## Fermi velocity and maximum atomic spin moment in crystals of two elements, calculated values

Below are 7 crystals of two elements. For each, the table gives Fermi velocity and maximum atomic spin moment as calculated with PBE+rVV10L in VASP. The crystal structures come from an earlier relaxation with PBEsol.

| crystal | structure | mean Fermi velocity (×10⁵ m/s) | max. spin moment of an atom (μB) |
|---|---|---|---|
| VPd3 | I4/mmm | 3.0 | 0.46 |
| FeTe | NiAs type | 3.5 | 1.55 |
| CoRh | R-3m | 3.6 | 1.79 |
| CoPd | WC type | 3.3 | 1.94 |
| Fe3Ge | Cu3Au type | 2.5 | 2.13 |
| FeCo | Cmmm | 3.7 | 2.55 |
| MnTe | NiAs type | 3.3 | 3.70 |

Fermi velocity says little about maximum atomic spin moment in this set. No clear pattern shows. MnTe has the largest maximum atomic spin moment in the table, 3.70 μB. VPd3 has the smallest maximum atomic spin moment, 0.46 μB.